### Crystals that contain nitrogen compared by volume per atom and basal-plane product of resistivity and mean free path

The table below lists the volume per atom and basal-plane product of resistivity and mean free path of 16 crystals that contain nitrogen, all calculated with r2SCAN in VASP.

| crystal | structure | volume per atom (Å³) | basal-plane product of resistivity and mean free path (×10⁻¹⁶ Ω m²) |
|---|---|---|---|
| TaN | P-62m | 11.42 | 34.737 |
| In2SbN | R3m | 24.12 | 21.761 |
| Ti2N | rutile | 12.33 | 21.354 |
| NbAlN2 | P3m1 | 11.96 | 18.062 |
| Mo2N | rutile | 12.41 | 14.123 |
| LaN2 | I4/mmm | 14.41 | 12.650 |
| AlMoN2 | P3m1 | 11.13 | 11.939 |
| HfWCN | P3m1 | 11.18 | 10.867 |
| TaWN2 | P3m1 | 12.46 | 9.200 |
| Ti2VCN2 | P3m1 | 9.38 | 8.801 |
| HfTiSnN3 | I4mm | 11.70 | 6.983 |
| Zr2WN3 | P-3m1 | 11.36 | 6.611 |
| Ti2VCN2 | I4mm | 9.42 | 6.487 |
| Ti2MoCN2 | I4mm | 9.93 | 5.701 |
| HfTaNbN3 | I4mm | 11.08 | 5.606 |
| TaNbN2 | P4/mmm | 10.70 | 4.723 |

Crystals with a larger basal-plane product of resistivity and mean free path mostly have a larger volume per atom as well, although this is a tendency rather than a strict rule. The tendency does not hold for TaN and LaN2. The basal-plane product of resistivity and mean free path of TaN is larger, 34.737 ×10⁻¹⁶ Ω m² against 12.650 ×10⁻¹⁶ Ω m², but its volume per atom, 11.42 Å³, is smaller than that of LaN2, 14.41 Å³. A second exception is AlMoN2 compared with HfTiSnN3: the basal-plane product of resistivity and mean free path of AlMoN2 is larger (11.939 ×10⁻¹⁶ Ω m² against 6.983 ×10⁻¹⁶ Ω m²), yet its volume per atom is smaller (11.13 Å³ against 11.70 Å³). In2SbN (21.761 ×10⁻¹⁶ Ω m²) and Ti2N (21.354 ×10⁻¹⁶ Ω m²) are close in basal-plane product of resistivity and mean free path, yet they stand well apart in volume per atom, at 24.12 Å³ and 12.33 Å³. No crystal in the table exceeds TaN in basal-plane product of resistivity and mean free path (34.737 ×10⁻¹⁶ Ω m²), and none falls below TaNbN2 (4.723 ×10⁻¹⁶ Ω m²). A calculation like this cannot show that a crystal can be made, and some of the crystals listed have so far existed only on paper.